# Table of distance to the site's neighbours, maximum atomic spin moment and maximum gap near the Fermi level for point defects in crystals that contain hafnium

Below are the distance to the site's neighbours, maximum atomic spin moment and maximum gap near the Fermi level of 12 point defects in crystals that contain hafnium. All values were calculated with PBEsol in VASP.

```
crystal        crystal structure                                          defect  mean distance to neighbours (Å)  max. spin moment of an atom (μB)  max. gap near the Fermi level (eV)
LiHf2BiO6                     R3                      Ni-doped, cell of 40 atoms                           2.2883                              1.01                               0.842
Ba2HfO4                   I4/mmm                       V-doped, cell of 35 atoms                           1.9631                              0.90                               1.688
Hf2TiVO8                      Cm                                         6.25% N                           1.9367                              0.76                               1.751
HfSnO4                      Cmmm  25% N, −0.8% biaxial strain in the (010) plane                           2.0884                              0.53                               1.057
HfSi3O8                       C2                       N-doped, cell of 24 atoms                           1.7057                              0.52                               3.651
Ba3Hf2SnO9                P4/mmm                                         11.1% N                           2.1151                              0.52                               2.122
Zr3HfO8                    P-4m2                                         6.25% N                           2.1054                              0.42                               2.928
Ba4Zr2HfTiO12               I4mm                                         4.17% N                           2.0780                              0.41                               2.067
HfO2                      P2_1/c                                           25% Y                           2.2656                              0.22                               4.023
SrHfC3N6                      R3                      Sc-doped, cell of 44 atoms                           2.2655                              0.21                               3.089
HfSi2SnO8                  I-4m2                       B-doped, cell of 36 atoms                           1.4940                              0.18                               2.541
ZrHfO4                     P-4m2                                           25% Y                           2.2886                              0.07                               4.202
```

Crystals with a larger maximum atomic spin moment mostly had a smaller maximum gap near the Fermi level. One exception was N-doped HfSi3O8: its maximum atomic spin moment was larger than that of B-doped HfSi2SnO8 (0.52 μB against 0.18 μB), yet its maximum gap near the Fermi level was larger (3.651 eV against 2.541 eV).

For maximum atomic spin moment, the extremes were Ni-doped LiHf2BiO6 at 1.01 μB and ZrHfO4 with 25% Y at 0.07 μB. With almost equal maximum atomic spin moment (0.53 μB for HfSnO4 with 25% N, 0.52 μB for N-doped HfSi3O8), the two differed clearly in maximum gap near the Fermi level, at 1.057 eV and 3.651 eV.